# Calculated volume per atom and Debye temperature for crystals that contain aluminium

Here are the volume per atom and Debye temperature I got for 9 crystals that contain aluminium. All values were calculated in SevenNet with SevenNet-l3i5.

| crystal | structure | volume per atom (Å³) | elastic Debye temperature (K) |
|---|---|---|---|
| MgAlGaO4 | Imma | 10.270 | 667 |
| NbAlO4 | P2_12_12 | 10.553 | 651 |
| Al2GaInO6 | P-3m1 | 10.570 | 614 |
| Al4Co3Ni2Ru3 | P2/m | 12.341 | 436 |
| ZrAlWC | P3m1 | 15.144 | 343 |
| V12AlSn3 | Fm-3 | 14.983 | 315 |
| ScAlAs2 | P4/mmm | 19.942 | 312 |
| TiAlPtW | P4mm | 15.434 | 302 |
| Ca3Al2GaSb | Imm2 | 27.061 | 261 |

There was a general tendency for a larger volume per atom to go with a lower Debye temperature. This did not hold for ZrAlWC compared with V12AlSn3. With a larger volume per atom of 15.144 Å³ against 14.983 Å³, ZrAlWC still had a higher Debye temperature, 343 K against 315 K. The smallest volume per atom belonged to MgAlGaO4 (10.270 Å³) and the largest volume per atom to Ca3Al2GaSb (27.061 Å³). The 3 crystals that contain oxygen had a mean volume per atom of 10.464 Å³, against 17.484 Å³ for the rest.